# Computed density, volume per atom and formation energy in crystals of two elements

Calculations with r2SCAN, performed in VASP, provide the density, volume per atom and formation energy of the 14 crystals of two elements gathered in the following table. Unlike the other columns, the mean atomic mass is fixed by the formula and needs no calculation.

| crystal | density (g/cm³) | volume per atom (Å³) | mean atomic mass (u) | formation energy (eV/atom) |
|---|---|---|---|---|
| SiSn (zinc blende) | 4.480 | 27.206 | 73 | 0.15 |
| Ga2Au (antifluorite) | 9.821 | 18.960 | 112 | −0.23 |
| Rb2O (rutile) | 3.410 | 30.339 | 62 | −1.03 |
| BaAs2 (P6/mmm) | 5.547 | 28.655 | 96 | −0.89 |
| GaAu (Pnma) | 12.482 | 17.739 | 133 | −0.23 |
| AuPd (I4/mmm) | 15.507 | 16.244 | 152 | −0.08 |
| Si5Ge7 (Pm) | 4.158 | 21.594 | 54 | 0.01 |
| LaPt5 (P6/mmm) | 16.493 | 18.699 | 186 | −0.84 |
| Li3Ge2 (P4/mbm) | 3.317 | 16.627 | 33 | −0.28 |
| Ta3Te4 (P6_3/m) | 9.534 | 26.207 | 150 | −0.34 |
| BeNi (CsCl type) | 6.476 | 8.680 | 34 | −0.47 |
| InSb (C2/m) | 7.237 | 27.140 | 118 | 0.14 |
| CdPd2 (cubic Laves) | 10.466 | 17.202 | 108 | −0.18 |
| Cs3Bi (P6_3/mmc) | 4.592 | 54.936 | 152 | −0.43 |

At one end of the range stands LaPt5, with a density of 16.493 g/cm³, and at the other Li3Ge2, with 3.317 g/cm³. On the whole, the density is higher where the mean atomic mass is higher, although the trend is not strict. Among the departures from this tendency is Cs3Bi. Its mean atomic mass of 152 u exceeds the 108 u of CdPd2, whereas its density (4.592 g/cm³) is lower than the 10.466 g/cm³ found for CdPd2. It may seem surprising that Cs3Bi is less dense than CdPd2 while having heavier atoms. The explanation is the volume per atom: 54.936 Å³ for Cs3Bi against 17.202 Å³ for CdPd2. As density equals mean atomic mass divided by volume per atom, the extra room settles the comparison.